# The work function and density of states near the Fermi level of single layers that contain sulfur

This table covers 7 single layers that contain sulfur. The work function and density of states near the Fermi level shown for each were computed with PBEsol, and the runs were done in Quantum ESPRESSO. We took the structures as relaxed with PBE and did not relax them again.

```
crystal	work function (eV)	DOS within 0.2 eV of the Fermi level (states/eV per atom)
VSnS4	6.04	0.43
ReMoS4	4.54	0.54
TaNb2VS8	5.45	0.58
NbWS4	5.96	0.44
ZrWS4	6.09	0.58
NbMoS4	6.07	0.47
ReSnS4	5.50	0.17
```

Knowing the work function of a crystal here tells you little about its density of states near the Fermi level. The crystals TaNb2VS8 and ReSnS4 have nearly the same work function, 5.45 eV and 5.50 eV, but clearly different values of density of states near the Fermi level, 0.58 states/eV per atom and 0.17 states/eV per atom.